## Computed Young's modulus, electronic permittivity and maximum zone-centre phonon frequency without LO shift across crystals that contain nitrogen

For 13 crystals that contain nitrogen we calculated the Young's modulus, electronic permittivity and maximum zone-centre phonon frequency without LO shift with PBEsol in the unnamed plane-wave code, and the results are in the table below.

```
crystal            Young's modulus (GPa)  electronic relative permittivity  max. phonon at Γ, no LO shift (cm⁻¹)
Y2C3N6 (C2/m)                      119.5                               4.6                                2081.5
SiBPN4 (R3)                        229.8                               3.8                                1366.1
Ge3N4 (P6_3/m)                     209.3                               5.2                                 890.1
BeAl2SiN4 (I-42m)                  336.6                               4.6                                 799.5
Hf2GeN4 (I-42d)                    197.2                               7.8                                 777.0
MgGeN2 (I-42d)                     201.9                               5.2                                 736.1
Al4GaN5 (I-4)                      290.6                               4.9                                 717.4
Sc2AlGaN4 (Cm)                     342.8                               8.7                                 685.3
Sc2GaN3 (P-3m1)                    302.3                               9.7                                 648.2
Y2ScInN4 (R3m)                     269.7                               9.9                                 586.1
Th2SeN2 (I4/mmm)                    76.7                               9.1                                 569.3
Y2ScInN4 (C2/m)                    271.0                               9.5                                 569.1
Y2InN3 (P-3m1)                     242.2                               9.2                                 560.6
```

In terms of Young's modulus, Th2SeN2 sits at the low end with 76.7 GPa and Sc2AlGaN4 at the high end with 342.8 GPa. For these crystals, knowing the maximum zone-centre phonon frequency without LO shift tells you little about the Young's modulus.